The volume per atom and density of crystals of four elements

We calculated the volume per atom and density of 7 crystals of four elements with rVV10+U in VASP, and the results are listed below. Keep in mind that the mean atomic mass column is taken from the formula, not from the calculations.

| crystal | structure | volume per atom (Å³) | mean atomic mass (u) | density (g/cm³) |
|---|---|---|---|---|
| ZnAlTlO4 | R3m | 12.04 | 51.5 | 7.107 |
| Cr2AgBiO8 | I-4 | 12.87 | 45.7 | 5.899 |
| AgMo2BiO8 | I-4 | 13.79 | 53.1 | 6.388 |
| ZnInTlO4 | R3m | 14.05 | 64.1 | 7.573 |
| Zn2SiSnP4 | I-4 | 21.39 | 50.2 | 3.895 |
| ZnHgSeS | P3m1 | 25.15 | 94.3 | 6.224 |
| SiSnPb2P4 | I-4 | 25.85 | 85.6 | 5.500 |

A larger volume per atom mostly goes with a higher mean atomic mass here, although the trend is not strict. Zn2SiSnP4 goes against this: its volume per atom is larger than that of AgMo2BiO8 (21.39 Å³ against 13.79 Å³), yet its mean atomic mass is lower (50.2 u against 53.1 u).